For 10 films that contain tungsten, the table gives the surface energy, density of states near the Fermi level and mean nearest-neighbour distance. The calculations used PBEsol as implemented in VASP.

```json
[
  {"crystal": "TiW(010)", "crystal structure": "Cmmm", "film": "9.0 Å", "surface energy (J/m²)": 2.7, "DOS within 0.2 eV of the Fermi level (states/eV per atom)": 1.417, "mean nearest-neighbour distance (Å)": 2.658},
  {"crystal": "WMo(100)", "crystal structure": "Cmmm", "film": "11.0 Å", "surface energy (J/m²)": 3.9, "DOS within 0.2 eV of the Fermi level (states/eV per atom)": 0.887, "mean nearest-neighbour distance (Å)": 2.663},
  {"crystal": "TaW(010)", "crystal structure": "Cmmm", "film": "13.7 Å", "surface energy (J/m²)": 3.0, "DOS within 0.2 eV of the Fermi level (states/eV per atom)": 0.815, "mean nearest-neighbour distance (Å)": 2.736},
  {"crystal": "HfWCN(11-20)", "crystal structure": "P3m1", "film": "4.5 Å", "surface energy (J/m²)": 3.1, "DOS within 0.2 eV of the Fermi level (states/eV per atom)": 0.802, "mean nearest-neighbour distance (Å)": 2.073},
  {"crystal": "WMo2(001)", "crystal structure": "Fmmm", "film": "13.4 Å", "surface energy (J/m²)": 3.2, "DOS within 0.2 eV of the Fermi level (states/eV per atom)": 0.758, "mean nearest-neighbour distance (Å)": 2.663},
  {"crystal": "TiWO4(010)", "crystal structure": "Cmmm", "film": "3.4 Å", "surface energy (J/m²)": 1.2, "DOS within 0.2 eV of the Fermi level (states/eV per atom)": 0.741, "mean nearest-neighbour distance (Å)": 1.926},
  {"crystal": "TaWSi4(100)", "crystal structure": "Cmmm", "film": "9.1 Å", "surface energy (J/m²)": 2.5, "DOS within 0.2 eV of the Fermi level (states/eV per atom)": 0.521, "mean nearest-neighbour distance (Å)": 2.577},
  {"crystal": "WMoB4(11-20)", "crystal structure": "R3m", "film": "7.5 Å", "surface energy (J/m²)": 3.4, "DOS within 0.2 eV of the Fermi level (states/eV per atom)": 0.441, "mean nearest-neighbour distance (Å)": 1.895},
  {"crystal": "W2MoN3(11-20)", "crystal structure": "P-6m2", "film": "5.7 Å", "surface energy (J/m²)": 2.1, "DOS within 0.2 eV of the Fermi level (states/eV per atom)": 0.403, "mean nearest-neighbour distance (Å)": 2.079},
  {"crystal": "WB2(10-10)", "crystal structure": "P6_3/mmc", "film": "10.1 Å", "surface energy (J/m²)": 3.5, "DOS within 0.2 eV of the Fermi level (states/eV per atom)": 0.224, "mean nearest-neighbour distance (Å)": 1.901}
]
```

TiW(010) has the highest density of states near the Fermi level, at 1.417 states/eV per atom, and WB2(10-10) the lowest, at 0.224 states/eV per atom. In general, a larger mean nearest-neighbour distance goes with a higher density of states near the Fermi level, with some exceptions.

Compare TaW(010) and TiW(010). The mean nearest-neighbour distance is 2.736 Å for TaW(010) and 2.658 Å for TiW(010). The density of states near the Fermi level of TaW(010), 0.815 states/eV per atom, is nevertheless lower than that of TiW(010), 1.417 states/eV per atom. TaWSi4(100) and HfWCN(11-20) are also an exception. TaWSi4(100) has the larger mean nearest-neighbour distance (2.577 Å against 2.073 Å), yet its density of states near the Fermi level is lower (0.521 states/eV per atom against 0.802 states/eV per atom). TiW(010) and WMo(100) are close in mean nearest-neighbour distance (2.658 Å, 2.663 Å) but not in density of states near the Fermi level (1.417 states/eV per atom, 0.887 states/eV per atom).